This section records the longitudinal speed of sound, elastic constant C11 and mean nearest-neighbour distance calculated for 11 crystals that contain hafnium. All values came from SevenNet-l3i5 calculations carried out in SevenNet 0.13.0.

| crystal | structure | longitudinal speed of sound (km/s) | C11 (GPa) | mean nearest-neighbour distance (Å) |
|---|---|---|---|---|
| Rb2Hf2O5 | P4/mmm | 4.696 | 170 | 2.24 |
| HfTi2CN2 | I4mm | 7.475 | 474 | 2.13 |
| Hf2TiNbN4 | I-4m2 | 6.271 | 474 | 2.21 |
| Hf3W3Si2C4 | P3m1 | 5.059 | 297 | 2.30 |
| CsRbHfCl6 | F-43m | 2.088 | 14 | 2.75 |
| HfMo2C3 | P-3m1 | 6.913 | 495 | 2.21 |
| HfPbO3 | cubic perovskite | 5.236 | 314 | 2.25 |
| HfZn2SiO6 | R3 | 5.081 | 286 | 1.89 |
| ZrHf2NbN4 | I-4m2 | 6.211 | 483 | 2.23 |
| Hf2TaC2N | P-3m1 | 5.801 | 443 | 2.27 |
| HfTiInCuO6 | R3 | 5.257 | 250 | 2.00 |

On the whole, where the longitudinal speed of sound was higher, the elastic constant C11 was higher too. This tendency did not hold for HfTiInCuO6 and Hf3W3Si2C4. Although HfTiInCuO6 had the higher longitudinal speed of sound (5.257 km/s against 5.059 km/s), its elastic constant C11 of 250 GPa was lower than the 297 GPa of Hf3W3Si2C4.